## The work function and surface energy of films with (001) faces that contain carbon from calculation

The work function and surface energy reported here for 10 films with (001) faces that contain carbon are calculated values. I obtained them with PBE, as implemented in Quantum ESPRESSO, and list them in the table.

| crystal | crystal structure | film | work function (eV) | surface energy (J/m²) |
|---|---|---|---|---|
| TaNb2CN2(001) | Immm | 18.9 Å | 3.4 | 1.657 |
| HfTi2CN2(001) | Immm | 13.9 Å | 3.2 | 2.589 |
| Ta2NbC3(001) | Immm | 4.8 Å | 4.2 | 3.485 |
| Zr2HfCN2(001) | Immm | 4.9 Å | 2.6 | 2.455 |
| TaNb2C3(001) | Immm | 19.0 Å | 3.9 | 3.013 |
| VC(001) | rock salt | 12.5 Å | 4.2 | 1.195 |
| TiC(001) | rock salt | 10.8 Å | 4.6 | 1.636 |
| ZrC(001) | rock salt | 11.8 Å | 4.1 | 1.597 |
| Hf2TiCN2(001) | I4/mmm | 13.7 Å | 2.4 | 0.988 |
| ZrHf2C3(001) | Immm | 14.9 Å | 3.6 | 3.567 |

At 4.6 eV, the work function of TiC(001) is the largest in the table. The smallest work function, 2.4 eV, belongs to Hf2TiCN2(001). Knowing the work function of a crystal here gives no clear indication of its surface energy. The 4 crystals that contain nitrogen have a mean work function of 2.9 eV, compared with 4.1 eV for the remaining ones.